Crystals that contain zinc: band gaps

We calculated the band gaps of 11 crystals that contain zinc. The method was PBE+D3(BJ), and the program was SIESTA. All calculations start from structures that PBE had already relaxed. The mean atomic mass is derived from the formula of each crystal. It is not an output of the calculations.

```
crystal,mean atomic mass (u),band gap (eV)
Zn2As2O7 (C2/m),35.69,1.8
ZnCdTe2 (P3m1),108.25,0.8
Zn3As2 (Ia-3),69.20,0.0
Zn2Cd2TeS3 (Pmm2),72.42,0.5
ZnS (R3m),48.72,2.3
ZnS (P6_3mc),48.72,2.3
Mg3ZnO4 (R-3m),25.29,3.2
Mg2ZnTe2S (P3m1),66.88,0.7
ZnCd2Se3 (I-4m2),87.85,0.8
Zn2SeS (P3m1),60.45,1.6
Mg3ZnO4 (P4/mmm),25.29,2.6
```

In this table, the mean atomic mass mostly falls as the band gap rises. A few crystals may depart from this. Compare ZnCdTe2 with Zn3As2. The band gap is 0.8 eV for ZnCdTe2 and 0.0 eV for Zn3As2. The mean atomic mass, however, is 108.25 u for ZnCdTe2 and 69.20 u for Zn3As2, so that of ZnCdTe2 is higher. The band gap of Mg3ZnO4 (R-3m) is the largest in this set, at 3.2 eV. At the other end, Zn3As2 has a band gap of 0.0 eV.

The band gaps in this study come from PBE+D3(BJ). Such band gaps are usually smaller than measured ones.